## Computed values of formation energy and volume per atom for crystals that contain boron

Calculations with PBE+D3(BJ) in VASP were carried out for 13 crystals that contain boron, and the resulting formation energy and volume per atom are tabulated below.

```
crystal     structure  formation energy (eV/atom)  volume per atom (Å³)
AlGa2B3As6       Amm2                       0.712                  22.4
ScB2Sb3         P-6m2                       0.460                  22.6
Al3B5Sb8         P3m1                       0.429                  20.5
AlB5P6          P-6m2                       0.357                  17.0
ScB2As3         P-6m2                       0.110                  16.3
InB7PN7          Imm2                       0.097                  10.9
GaB3AsN3           Cm                      -0.182                  12.0
InB5P2N4           Cm                      -0.186                  11.9
BPS4             I222                      -0.381                  21.1
Al2B4PN5         P3m1                      -0.400                   9.3
Sc3Al2B3N8       Pmm2                      -0.739                  12.1
B6PN5            Amm2                      -0.796                  10.0
AlBN2              R3                      -0.932                  10.8
```

The volume per atom ranges from 9.3 Å³ for Al2B4PN5 to 22.6 Å³ for ScB2Sb3. Crystals with a larger volume per atom are generally found to have a higher formation energy as well, although the trend is not followed in every case.

If BPS4 is compared with ScB2As3, the tendency is seen to be reversed. The volume per atom of BPS4 (21.1 Å³) is larger than that of ScB2As3 (16.3 Å³), whereas its formation energy (-0.381 eV/atom) is lower than that of ScB2As3 (0.110 eV/atom). A mean volume per atom of 11.0 Å³ is obtained for the 7 crystals that contain nitrogen, and one of 20.0 Å³ for the rest. Although the volume per atom is almost equal for InB7PN7 (10.9 Å³) and AlBN2 (10.8 Å³), a clear difference in formation energy is found, 0.097 eV/atom compared with -0.932 eV/atom.